This entry collects Poisson's ratio, density and formation energy for 6 crystals of space group Cm. The values come from MACE-MPA-0 calculations carried out in MACE. No calculation is needed for the mean atomic mass, which is determined by the formula.

```
crystal      Poisson's ratio  mean atomic mass (u)  density (g/cm³)  formation energy (eV/atom)
CrWP4                 0.2375                 59.96              7.1                       −0.36
Sc3Al2GaN6            0.3298                 28.55              3.8                       −1.38
Si4Ge4SnPb3           0.3322                 95.26              5.8                        0.22
GaInAs2               0.3080                 83.60              5.2                       −0.28
Zn4Hg4Se3S5           0.3366                 91.32              6.1                       −0.45
Ge2B12C               0.2732                 19.13              3.4                        0.14
```

As a rule, though not always, a higher mean atomic mass comes with a higher Poisson's ratio. Compare CrWP4 and Sc3Al2GaN6: the mean atomic mass is higher for CrWP4 (59.96 u as opposed to 28.55 u), yet the Poisson's ratio of CrWP4 is lower, at 0.2375 against 0.3298. Of the crystals listed, Zn4Hg4Se3S5 has the highest Poisson's ratio (0.3366) and CrWP4 the lowest (0.2375).